The following volume per atom, maximum atomic spin moment and density of 15 crystals that contain iron come from calculations I ran in VASP with PBEsol. I did not calculate the mean atomic mass. It follows from the chemical formula.

| crystal | mean atomic mass (u) | volume per atom (Å³) | max. spin moment of an atom (μB) | density (g/cm³) |
|---|---|---|---|---|
| FeNi2W7 (Amm2) | 146.0 | 14.3 | 1.932 | 17.006 |
| MnFeCo2Pt4 (Pmm2) | 126.1 | 13.3 | 3.520 | 15.771 |
| Fe2Ni2PdPt3 (Cmmm) | 115.1 | 13.1 | 3.108 | 14.576 |
| FePd5 (Cm) | 98.0 | 14.2 | 3.205 | 11.451 |
| DyLuFe4 (F-43m) | 93.5 | 14.5 | 5.011 | 10.721 |
| FeCo12Ir (R-3) | 68.2 | 10.8 | 2.562 | 10.529 |
| Fe9AuSn2 (Cmmm) | 78.1 | 13.0 | 2.383 | 9.984 |
| Mn2FeCoNi10Pd2 (I4/mmm) | 64.0 | 11.3 | 3.456 | 9.404 |
| FeNi2 (Cmcm) | 57.7 | 10.6 | 2.637 | 9.005 |
| Fe9NiSn2 (Cmmm) | 66.6 | 12.5 | 2.365 | 8.877 |
| BaLaFe2O6 (Fm-3m) | 48.4 | 11.5 | 2.715 | 7.011 |
| La2ScFeO6 (R-3) | 47.5 | 11.8 | 0.920 | 6.672 |
| Sr2FeCoO6 (Fm-3m) | 38.6 | 10.8 | 2.622 | 5.931 |
| FeP (I4/mmm) | 43.4 | 12.4 | 1.648 | 5.835 |
| FeCu3Se4 (P-43m) | 70.3 | 20.1 | 2.630 | 5.816 |

On the whole, the volume per atom rises with the mean atomic mass, though not for every pair. FeCo12Ir and FeP go against this: FeCo12Ir has the higher mean atomic mass of the two (68.2 u against 43.4 u), yet its volume per atom is smaller (10.8 Å³ against 12.4 Å³). FeCu3Se4 has the largest volume per atom in the table, at 20.1 Å³, and FeNi2 the smallest, at 10.6 Å³.